## Computed band gap and effective electron mass for a set of crystals that contain chlorine

For 9 crystals that contain chlorine, the band gap and effective electron mass were calculated with PBEsol. The program used was GPAW 26.7.0. The table below shows the results. Only the mean atomic mass does not come from the calculations. It is computed from the formula. With PBEsol, calculated band gaps usually come out smaller than the measured values.

| crystal | mean atomic mass (u) | band gap (eV) | electron mass (mₑ) |
|---|---|---|---|
| FePCl (Pmn2_1) | 40.8 | 0.5 | 0.678 |
| Li4PCl (R-3m) | 15.7 | 0.6 | 0.311 |
| CsKAgSbCl6 (P4/nmm) | 61.4 | 1.1 | 0.351 |
| Cs2CdSnBr2Cl4 (I4/mmm) | 79.9 | 1.3 | 0.285 |
| K2AuCl3 (P-3m1) | 63.6 | 1.3 | 0.544 |
| NaCuCl2 (R-3m) | 39.4 | 1.5 | 0.328 |
| TlCl (rock salt) | 119.9 | 2.0 | 0.318 |
| In5Cl9 (R-3c) | 63.8 | 2.6 | 0.536 |
| PbCl2 (P4_2/mnm) | 92.7 | 2.8 | 0.583 |

The largest band gap in the table belongs to PbCl2 (2.8 eV), and the smallest to FePCl (0.5 eV). The table shows a tendency for the band gap to increase with the mean atomic mass. Some crystals do not fit this tendency. The tendency does not hold for CsKAgSbCl6 and NaCuCl2. For CsKAgSbCl6, the mean atomic mass is 61.4 u and the band gap is 1.1 eV. For NaCuCl2, they are 39.4 u and 1.5 eV. So CsKAgSbCl6 has the higher mean atomic mass but the smaller band gap. Compare K2AuCl3 and In5Cl9. Their mean atomic masses are close, 63.6 u against 63.8 u. Their band gaps are not: 1.3 eV against 2.6 eV.